**Films that contain zirconium and their surface energy and mean nearest-neighbour distance**

We calculated the surface energy and mean nearest-neighbour distance of 9 films that contain zirconium. The method was PET-OMAD-S. The calculations ran in UPET.

| crystal | crystal structure | film | surface energy (J/m²) | mean nearest-neighbour distance (Å) |
|---|---|---|---|---|
| ZrAl3(100) | I4/mmm | 6.0 Å | 1.733 | 2.793 |
| ZrHfO4(100) | I-4m2 | 6.0 Å | 1.055 | 1.978 |
| ZrHfN(100) | Pmn2_1 | 6.5 Å | 2.284 | 2.117 |
| ZrGeO4(001) | I4_1/a | 8.0 Å | 1.061 | 1.834 |
| ZrHfN2(110) | P4/mmm | 6.8 Å | 1.405 | 2.213 |
| ScZrGa2Ge2(010) | Amm2 | 5.8 Å | 1.355 | 2.749 |
| ZrTiSi2Ge2(110) | F222 | 4.4 Å | 1.351 | 2.570 |
| ZrTi3N4(010) | C2/m | 4.6 Å | 3.022 | 2.043 |
| ZrHf5N6(100) | C2/m | 14.5 Å | 2.823 | 2.198 |

The surface energy does not tell us much about the mean nearest-neighbour distance here.